PBE calculations with Quantum ESPRESSO 7.5 were performed for 7 films that contain silicon, and the resulting surface energy, work function and density of states near the Fermi level are given in the table.

```
crystal          crystal structure    film  surface energy (J/m²)  work function (eV)  DOS within 0.2 eV of the Fermi level (states/eV per atom)
Ni2SiGe(110)                  Pmm2   9.1 Å                    0.7               4.646                                                       0.29
PdSi(001)                     Pnma  15.4 Å                    1.5               4.638                                                       0.38
TiMoSi2Ge2(110)               F222   6.3 Å                    1.9               4.250                                                       0.65
TiNbSi4(010)                  Amm2   5.3 Å                    1.9               4.532                                                       0.68
WSi3C4(11-20)                 P3m1   4.7 Å                    2.3               4.770                                                       0.24
WMoSi4(010)                   Cmmm  11.8 Å                    2.4               4.466                                                       0.42
HfCo2Si2(100)               I4/mmm   7.5 Å                    2.6               4.585                                                       0.99
```

The upper end of the density of states near the Fermi level range is occupied by HfCo2Si2(100) (0.99 states/eV per atom) and the lower end by WSi3C4(11-20) (0.24 states/eV per atom). In most cases, the work function is smaller where the density of states near the Fermi level is higher. An exception is provided by HfCo2Si2(100) and TiMoSi2Ge2(110): HfCo2Si2(100) has the higher density of states near the Fermi level (0.99 states/eV per atom against 0.65 states/eV per atom), yet its work function is larger (4.585 eV against 4.250 eV).